This file holds mean nearest-neighbour distance and surface energy for 12 films that contain germanium. The values come from WC calculations run in SIESTA.

```
crystal            crystal structure    film  mean nearest-neighbour distance (Å)  surface energy (J/m²)
GeSnTe2(110)                  P4/mmm   9.2 Å                                 2.98                   0.32
Ge4SnTe4S(11-20)                 R3m   6.3 Å                                 2.66                   0.48
MgGeSb2(11-20)                  P3m1   4.4 Å                                 2.63                   0.34
LaRhGe3(100)                    I4mm   6.6 Å                                 2.59                   1.14
PdPtSiGe(100)                 Pmn2_1   3.6 Å                                 2.44                   1.31
CaBe2Ge2(100)                 P4/nmm   3.9 Å                                 2.40                   1.22
NiGe(001)                       Pnma   8.5 Å                                 2.35                   1.76
Co2SiGe(100)                    P2_1   8.9 Å                                 2.32                   1.79
ZnCu2GeSe2S2(010)             Pmn2_1  13.2 Å                                 2.29                   0.25
Si2GeC(11-20)                   P3m1   8.5 Å                                 2.02                   0.44
GeSnO4(100)                     Cmmm   9.7 Å                                 1.93                   1.24
GeO2(0001)                    P3_121   9.4 Å                                 1.77                   1.01
```

The surface energy does not follow the mean nearest-neighbour distance in any clear way in these data. The largest mean nearest-neighbour distance belongs to GeSnTe2(110) (2.98 Å). The smallest mean nearest-neighbour distance belongs to GeO2(0001) (1.77 Å).